# Mean nearest-neighbour distance and density of crystals of space group P-43m that contain nitrogen

For 6 crystals of space group P-43m that contain nitrogen, the following table gives the mean nearest-neighbour distance and density as calculated with PET-MAD-S 1.6 in UPET. Keep in mind that the mean atomic mass column is taken from the formula, not from the calculations.

```
crystal  mean nearest-neighbour distance (Å)  density (g/cm³)  mean atomic mass (u)
AlB3N4                                 1.638            3.438                    14
Sc3InN4                                2.118            4.288                    38
Ga4P3N                                 2.163            4.518                    48
Ni4N                                   1.731            7.888                    50
In3BN4                                 1.827            6.879                    51
ScIn3N4                                2.131            6.002                    56
```

No crystal here goes above the density of Ni4N, which is 7.888 g/cm³, or below that of AlB3N4, which is 3.438 g/cm³. If you sort the crystals by mean atomic mass, the density generally climbs along with it, if not at every single step. Not every crystal fits, though. ScIn3N4 has a higher mean atomic mass than Ni4N (56 u against 50 u), yet a lower density (6.002 g/cm³ against 7.888 g/cm³). Why is ScIn3N4 less dense than Ni4N when its atoms are heavier? They take up more room, with a volume per atom of 15.4 Å³ against 10.5 Å³. Density is the mean atomic mass divided by the volume per atom, and the difference in volume outweighs the difference in mass.